Values of band gaps in crystals that contain selenium

The band gaps in this table rest on calculations with AM05 in SIESTA and cover 10 crystals that contain selenium. The geometries rest on a prior relaxation with PBEsol, a different method from the one used for the values. The formula of each crystal fixes its mean atomic mass, so this column is not a calculated result.

| crystal | structure | mean atomic mass (u) | band gap (eV) |
|---|---|---|---|
| CdPbSeS | R3m | 108 | 0.584 |
| Rb2Pd3Se4 | Fddd | 90 | 0.914 |
| Na2Pd3Se4 | Fddd | 76 | 0.441 |
| Zn2TeSe | P-6m2 | 84 | 0.000 |
| ZnCdSe2 | R3m | 84 | 0.894 |
| Pb2TeSe | R-3m | 155 | 0.542 |
| Sb3Se2 | P-42_1m | 105 | 0.000 |
| Cs2Pd3Se4 | Fddd | 100 | 1.097 |
| K2Pd3Se4 | Fddd | 79 | 0.764 |
| AlBiSe3 | R-3c | 95 | 0.000 |

No clear pattern connects the band gaps in this table with the mean atomic masses. The band gap climbs steadily along Na2Pd3Se4 0.441 eV, K2Pd3Se4 0.764 eV, Rb2Pd3Se4 0.914 eV, Cs2Pd3Se4 1.097 eV, where a single element descends its group.